This table holds ionisation energy, band gap and electron affinity of 7 sheets that contain magnesium, each computed with r2SCAN using VASP. The crystal structures had been relaxed with PBE+D3(BJ) before these calculations.

| crystal | form | ionisation energy (eV) | band gap (eV) | electron affinity (eV) |
|---|---|---|---|---|
| MgCl2 | 4 layers | 8.44 | 6.6 | 1.889 |
| MgCdCl4 | 2 layers | 8.28 | 4.8 | 3.482 |
| MgIBr | single layer | 6.46 | 4.3 | 2.157 |
| MgIn2Se4 | 2 layers | 5.61 | 1.0 | 4.571 |
| Mg2H2O3 | single layer | 4.03 | 3.4 | 0.606 |
| MgAl2H8 | single layer | 8.18 | 5.4 | 2.785 |
| MgGeBr6 | 2 layers | 7.43 | 1.8 | 5.627 |

The band gap spans 1.0 eV (MgIn2Se4) to 6.6 eV (MgCl2). Where the ionisation energy is higher, the band gap is larger in most cases. Not every pair follows this. For MgCdCl4 the ionisation energy is 8.28 eV, for MgAl2H8 it is 8.18 eV, yet the band gap of MgCdCl4, at 4.8 eV, is smaller than the 5.4 eV of MgAl2H8.